# Net spin moment per atom and density for a set of crystals of space group R3m

For 9 crystals of space group R3m I computed net spin moment per atom and density at the PBEsol level in VASP. The table gives the values.

```
crystal    net moment per atom (μB)  density (g/cm³)
Co2NiPd2                        0.9           10.549
FeNi2Cu                         0.8            9.132
FeCuTeSe                        0.7            7.721
EuO                             0.0            7.139
ZnFeCo4O8                       0.3            6.231
CrAgSeS                         0.8            5.971
MgCd2CoO4                       0.4            5.622
MnAgBr2                         1.0            5.497
ScFeSb2O6                       0.5            5.305
```

Of all the crystals, MnAgBr2 has the largest net spin moment per atom, at 1.0 μB, and EuO has the smallest, at 0.0 μB. In this table, knowing the density of a crystal tells me little about its net spin moment per atom. For the 4 crystals that contain oxygen, the net spin moment per atom averages 0.3 μB. For all other crystals in the table it averages 0.8 μB.